Density, mean nearest-neighbour distance and minimum direct gap for crystals that contain indium

For 12 crystals that contain indium we ran vdW-DF3-opt2 calculations in Quantum ESPRESSO 7.5. The table shows the resulting density, mean nearest-neighbour distance and minimum direct gap.

| crystal | density (g/cm³) | mean nearest-neighbour distance (Å) | minimum direct gap (eV) |
|---|---|---|---|
| LiInSeS (I2_12_12_1) | 3.98 | 2.468 | 1.76 |
| GaInO3 (P6_3/mmc) | 6.61 | 1.999 | 1.63 |
| AlInP2 (Pmn2_1) | 3.65 | 2.418 | 1.43 |
| Al3Ga2InN6 (P3m1) | 4.95 | 1.931 | 1.25 |
| AlIn2P3 (Imm2) | 4.04 | 2.434 | 1.12 |
| InGaZnO4 (R3m) | 6.28 | 1.994 | 1.10 |
| In2O3 (R-3c) | 7.10 | 2.142 | 1.04 |
| Al3Ga2InP6 (P3m1) | 3.37 | 2.389 | 1.00 |
| InAlN2 (Pmn2_1) | 5.44 | 1.959 | 0.99 |
| InAgO2 (P6_3/mmc) | 7.10 | 2.112 | 0.96 |
| InAlSb2 (Pmn2_1) | 4.94 | 2.715 | 0.25 |
| Al3Ga2InAs6 (P3m1) | 4.50 | 2.488 | 0.17 |

Sorting by mean nearest-neighbour distance does not bring any clear order into minimum direct gap for this set. LiInSeS and Al3Ga2InAs6 have nearly the same mean nearest-neighbour distance (2.468 Å and 2.488 Å), but their minimum direct gap differs clearly: 1.76 eV against 0.17 eV. These results say nothing about whether each crystal can be made. A few of them exist only on paper.